The band gap and lattice parameter c in this table belong to 8 crystals of space group P4_2/mnm and result from calculations with WC in GPAW.

```
crystal,band gap (eV),c (Å)
WO2,0.00,2.677
BeO,6.91,2.705
TiO2,1.85,2.947
SnO2,1.00,3.207
HfO2,3.83,3.216
ZrO2,3.60,3.234
FeF2,0.29,3.315
WSe2,0.00,3.326
```

Of all entries, WSe2 shows the largest lattice parameter c (3.326 Å) and WO2 the smallest (2.677 Å). The lattice parameter c and the band gap show no clear relation in this table. Compare SnO2 with HfO2. Their lattice parameters c almost match, at 3.207 Å and 3.216 Å, while their band gaps differ clearly, at 1.00 eV and 3.83 eV.